Calculations with LAK in VASP 6.6.1 were carried out for 6 crystals of space group P-3m1, and the resulting effective electron mass and band gap are collected below. Structures relaxed previously with PBE were used for these calculations. Unlike the other values, the mean atomic mass was not calculated but taken from the formula.

```
crystal   electron mass (mₑ)  mean atomic mass (u)  band gap (eV)
KAuBr2                  0.33                    99            1.5
KAgBr2                  0.33                    77            3.0
KInBr2                  0.42                    78            3.1
Ca2PbBr6                0.75                    85            3.7
Ca2PbCl6                0.83                    56            4.6
Ca2PbF6                 0.70                    45            5.2
```

The effective electron mass and the band gap tend to rise together, with a larger effective electron mass usually accompanied by a larger band gap. One departure from this is found for Ca2PbBr6 compared with Ca2PbF6. The effective electron mass is larger for Ca2PbBr6 (0.75 mₑ against 0.70 mₑ), but the band gap is smaller (3.7 eV against 5.2 eV).